## Crystals of space group Fm-3m: Poisson's ratio, electronic permittivity and mean nearest-neighbour distance

For 8 crystals of space group Fm-3m, Poisson's ratio, electronic permittivity and mean nearest-neighbour distance were calculated with Quantum ESPRESSO at the PBE level, and the results are collected below.

```
crystal	Poisson's ratio	electronic relative permittivity	mean nearest-neighbour distance (Å)
K2SiF6	0.294	1.85	1.99
Na2LiAlF6	0.257	1.94	2.02
Cs2SiF6	0.327	1.96	2.06
Cs2GeF6	0.323	2.02	2.16
K2LiAlF6	0.298	2.05	2.07
Cs2PbF6	0.331	2.13	2.38
RbKMg2F6	0.236	2.13	2.22
Ba2CaMoO6	0.271	4.79	2.18
```

Ranked by Poisson's ratio, Cs2PbF6 stands at the top with 0.331 and RbKMg2F6 at the bottom with 0.236. No clear connection between Poisson's ratio and mean nearest-neighbour distance appears in these results. Averaged over the 3 crystals that contain caesium, the Poisson's ratio is 0.327, compared with 0.271 for all others.